Calculated values of formation energy and density of states near the Fermi level for crystals that contain germanium

Listed below are the formation energy and density of states near the Fermi level of 10 crystals that contain germanium, each computed at the PBEsol level with Quantum ESPRESSO 7.5.

```
crystal    structure  formation energy (eV/atom)  DOS within 0.2 eV of the Fermi level (states/eV per atom)
CaSc2GeO6      Fm-3m                       -2.17                                                       0.88
Ta2SiGe       Pmc2_1                       -0.27                                                       0.72
Ni3PdSiGe       P3m1                       -0.45                                                       0.55
CoAuSiGe      Pmn2_1                       -0.11                                                       0.38
CoNiSiGe          Pm                       -0.46                                                       0.35
CuGe           P2_13                        0.17                                                       0.35
Ge5Pb4C          R3m                        0.62                                                       0.25
HgGe4S5       I4/mmm                       -0.25                                                       0.16
Si5GeC4        I-4m2                       -0.01                                                       0.13
Si5Ge3C2        Imm2                        0.19                                                       0.11
```

The formation energy ranged from -2.17 eV/atom for CaSc2GeO6 to 0.62 eV/atom for Ge5Pb4C. When the crystals were compared pairwise, the one with the higher density of states near the Fermi level usually had the lower formation energy. An exception was CuGe, whose density of states near the Fermi level of 0.35 states/eV per atom exceeded the 0.16 states/eV per atom of HgGe4S5, while its formation energy of 0.17 eV/atom was higher than the -0.25 eV/atom of HgGe4S5. The 3 crystals that contain carbon had a mean formation energy of 0.27 eV/atom, compared with -0.51 eV/atom for the remainder. These results do not indicate whether every crystal can be made. Some of the structures exist only as theoretical proposals.